For 9 crystals with the cubic perovskite structure we calculated the density and lattice parameter a with PBE+U, using VASP. The results are collected in the table below.

| crystal | density (g/cm³) | a (Å) |
|---|---|---|
| PbTiO3 | 7.94 | 3.9871 |
| KNiF3 | 3.86 | 4.0517 |
| KZnF3 | 3.96 | 4.0742 |
| BaMoO3 | 6.89 | 4.0783 |
| RbNiF3 | 4.79 | 4.1172 |
| BaTaO3 | 8.70 | 4.1193 |
| BaPbO3 | 7.91 | 4.3509 |
| CsMnF3 | 4.78 | 4.3981 |
| CsCaF3 | 3.97 | 4.5834 |

Comparing the lattice parameter a column with the density column, we find no clear pattern between the two. Although the lattice parameter a of KZnF3 (4.0742 Å) almost matches that of BaMoO3 (4.0783 Å), the density does not: 3.96 g/cm³ against 6.89 g/cm³.